## Crystals of space group Fm-3m that contain oxygen: effective electron mass and band gap

This table gives the effective electron mass and band gap of 7 crystals of space group Fm-3m that contain oxygen as calculated with PBE in GPAW 26.7.0. Structural relaxation was not part of these runs. It had been done before, with PBEsol. The mean atomic mass in the table is not a calculated result but follows directly from the formula.

```
crystal	electron mass (mₑ)	band gap (eV)	mean atomic mass (u)
LuTaGe2O6	0.28	1.2	59.72
CaTi2SnO6	0.60	1.4	35.05
Mg2TaAlO6	0.31	1.7	35.25
ZrTiGe2O6	0.28	1.7	38.03
Ba2ZrTiO6	0.61	2.4	50.97
ZrSnPb2O6	0.28	2.5	72.03
LaYAl2O6	0.50	3.2	37.78
```

The largest band gap in this set belongs to LaYAl2O6 (3.2 eV) and the smallest to LuTaGe2O6 (1.2 eV). The band gap and the effective electron mass show no clear relation in this table.